### Distance to the site's neighbours, change in volume per atom and substitution energy of hydrogen-doped crystals

Calculated values of distance to the site's neighbours, change in volume per atom and substitution energy for 8 hydrogen-doped crystals are collected in the table. The calculations used PBEsol in the unnamed code.

```
crystal	crystal structure	defect	mean distance to neighbours (Å)	change in volume (%)	substitution energy (eV)
GeNi2O4	spinel	H-doped, cell of 28 atoms	1.64	-0.206	2.88
GeSnO4	P2/c	H-doped, cell of 24 atoms	2.10	2.261	4.13
CaSeO4	I4_1/a	H-doped, cell of 24 atoms	2.05	0.898	3.17
Ge	P6_3/mmc	H-doped, cell of 48 atoms	2.35	-2.276	1.83
Li2O	antifluorite	H-doped, cell of 48 atoms	2.11	2.042	7.23
BaTiO3	R3m	H-doped, cell of 35 atoms	2.16	-0.964	3.92
RuO2	Pa-3	H-doped, cell of 24 atoms	1.97	-0.507	2.99
LiTi2O4	Imm2	H-doped, cell of 35 atoms	2.06	-0.063	5.01
```

At the top of the range, H-doped GeSnO4 reaches a change in volume per atom of 2.261 %. At the bottom stands H-doped Ge with −2.276 %. A tendency is clear: where the substitution energy is higher, the change in volume per atom is mostly larger too. H-doped BaTiO3 runs against this: its substitution energy is higher than that of H-doped GeNi2O4 (3.92 eV against 2.88 eV), yet its change in volume per atom, −0.964 %, is smaller than the −0.206 % of H-doped GeNi2O4. All defects here are neutral. Their energies refer to atoms exchanged with the pure elements.